# Crystals that contain iodine: effective electron mass, volume per atom and formation energy

Values of effective electron mass, volume per atom and formation energy are given for 11 crystals that contain iodine. All were calculated with LAK in VASP.

```
crystal            electron mass (mₑ)  volume per atom (Å³)  formation energy (eV/atom)
TlPbI3 (Cmcm)                   0.403                44.727                     −1.0149
Cs2AgSbI6 (Fm-3m)               0.207                45.524                     −1.1190
CsRbPtI6 (F-43m)                0.346                42.485                     −1.1463
Li4I3Br (Pm-3m)                 0.483                26.806                     −1.5384
Li2IBr (P4/mmm)                 0.388                24.985                     −1.6266
Li2HIO (Pnma)                   0.412                19.081                     −1.6381
Li4IBr3 (Pm-3m)                 0.372                23.079                     −1.7292
Cs2NaI3 (P-3m1)                 0.346                49.438                     −1.7622
K4I3Cl (Pm-3m)                  0.364                41.202                     −1.9064
K2IBr (P4/mmm)                  0.362                39.955                     −1.9529
K4ICl3 (Pm-3m)                  0.416                34.321                     −2.1314
```

Cs2AgSbI6 has the smallest effective electron mass in the table, at 0.207 mₑ. The largest effective electron mass, 0.483 mₑ, is found for Li4I3Br. The table shows a tendency for the volume per atom to be smaller in crystals whose effective electron mass is larger. An exception is TlPbI3: its effective electron mass is larger than that of K2IBr (0.403 mₑ against 0.362 mₑ), but its volume per atom is larger (44.727 Å³ against 39.955 Å³).